# Table of crystals that contain ruthenium with product of resistivity and mean free path, maximum atomic spin moment, degree of spin polarisation near the Fermi level and mean nearest-neighbour distance

What follows is a table of 10 crystals that contain ruthenium. The product of resistivity and mean free path, maximum atomic spin moment, degree of spin polarisation near the Fermi level and mean nearest-neighbour distance in it were calculated at the PBEsol level with VASP 6.6.1.

```
crystal,structure,resistivity × mean free path (×10⁻¹⁶ Ω m²),max. spin moment of an atom (μB),degree of spin polarisation (%),mean nearest-neighbour distance (Å)
AlCoCuRu,F-43m,6.62,1.0,42,2.5053
CoNi2Ru,R-3m,5.27,1.7,34,2.4754
AlCoNiRu,F-43m,11.16,1.0,18,2.4875
Ni2CuRu,R3m,6.58,0.3,13,2.4754
TiAlRu,I4mm,13.45,0.4,3,2.5976
CoIrRu,I4mm,4.58,0.8,2,2.5583
CoRu2,CdI2 type,4.22,0.9,1,2.5569
CoRu2,P6_3/mmc,5.31,1.0,1,2.5280
CoRhRu,I4mm,4.83,0.7,1,2.5359
Co2IrRu,P4/mmm,4.43,0.8,0,2.5530
```

The largest product of resistivity and mean free path in the table belongs to TiAlRu (13.45 ×10⁻¹⁶ Ω m²). The smallest belongs to CoRu2 (CdI2 type) (4.22 ×10⁻¹⁶ Ω m²). Product of resistivity and mean free path and degree of spin polarisation near the Fermi level broadly move in the same direction in this set: a larger product of resistivity and mean free path tends to come with a higher degree of spin polarisation near the Fermi level. For TiAlRu and CoNi2Ru, the product of resistivity and mean free path is 13.45 ×10⁻¹⁶ Ω m² and 5.27 ×10⁻¹⁶ Ω m², and the degree of spin polarisation near the Fermi level is 3 % and 34 %. Here the crystal with the larger product of resistivity and mean free path has the lower degree of spin polarisation near the Fermi level, against the tendency. The product of resistivity and mean free path hardly separates CoNi2Ru (5.27 ×10⁻¹⁶ Ω m²) from CoRu2 (P6_3/mmc) (5.31 ×10⁻¹⁶ Ω m²), but the degree of spin polarisation near the Fermi level does: 34 % for the first and 1 % for the second. The 3 crystals that contain aluminium have a mean product of resistivity and mean free path of 10.41 ×10⁻¹⁶ Ω m², and the rest have a mean of 5.03 ×10⁻¹⁶ Ω m².